Here are the calculated Fermi velocities of 9 crystals that contain palladium. Method: RPBE, run in VASP 6.6.1. Geometries were taken from an earlier relaxation with PBE. The column with mean atomic mass needs no calculation. The formula fixes it.

| crystal | mean Fermi velocity (×10⁵ m/s) | mean atomic mass (u) |
|---|---|---|
| PdTe2 (CdI2 type) | 6.07 | 120.5 |
| CoPd (CsCl type) | 2.47 | 82.7 |
| InCuPd (P3m1) | 8.21 | 94.9 |
| MnZnPd2 (Pmmm) | 6.37 | 83.3 |
| AuPd (P4/nmm) | 3.92 | 151.7 |
| Au2PdSn (F-43m) | 8.90 | 154.8 |
| CoPd (R-3m) | 3.41 | 82.7 |
| NiPd (WC type) | 1.94 | 82.6 |
| Co2PdPt (Pmmm) | 2.93 | 104.8 |

Where the Fermi velocity is higher, the mean atomic mass is usually higher too. InCuPd and AuPd break the trend. With 8.21 ×10⁵ m/s, the Fermi velocity of InCuPd is higher than the 3.92 ×10⁵ m/s of AuPd. The mean atomic mass of InCuPd is lower, though: 94.9 u against 151.7 u. MnZnPd2 and Co2PdPt break the trend too. The Fermi velocity is 6.37 ×10⁵ m/s for MnZnPd2 and 2.93 ×10⁵ m/s for Co2PdPt, so it is higher for MnZnPd2. The mean atomic mass is 83.3 u for MnZnPd2 and 104.8 u for Co2PdPt, so MnZnPd2's mean atomic mass is lower. The highest Fermi velocity is found for Au2PdSn (8.90 ×10⁵ m/s), the lowest Fermi velocity for NiPd (1.94 ×10⁵ m/s).